Distance to the site's neighbours and substitution energy of tin-doped crystals

We list below the distance to the site's neighbours and substitution energy of 6 tin-doped crystals. None of these numbers is measured: all come from PBE+D3(BJ) calculations run in the unnamed plane-wave code.

| crystal | crystal structure | defect | mean distance to neighbours (Å) | substitution energy (eV) |
|---|---|---|---|---|
| PdBi2 | I4/mmm | Sn-doped, −1.2% biaxial strain in the (001) plane, cell of 27 atoms | 3.3188 | -0.2 |
| BiSbTe2Se | P1 | Sn-doped, cell of 30 atoms | 2.9921 | 0.1 |
| Bi3SbTe3Se3 | Cm | Sn-doped, cell of 30 atoms | 3.0204 | 0.1 |
| InSe | R3m | Sn-doped, cell of 28 atoms | 2.7885 | 1.1 |
| SiS2 | Ibam | Sn-doped, cell of 48 atoms | 2.4003 | 1.4 |
| WTeSe | P6_3mc | Sn-doped, −1.5% biaxial strain in the (0001) plane, cell of 24 atoms | 2.8135 | 3.4 |

The distance to the site's neighbours and the substitution energy tend to move in opposite directions: crystals with a larger distance to the site's neighbours usually have a lower substitution energy. One exception: Sn-doped WTeSe has a larger distance to the site's neighbours than Sn-doped InSe (2.8135 Å against 2.7885 Å), while its substitution energy is higher (3.4 eV against 1.1 eV). The defects are neutral, and their energies refer to atoms exchanged with the pure elements.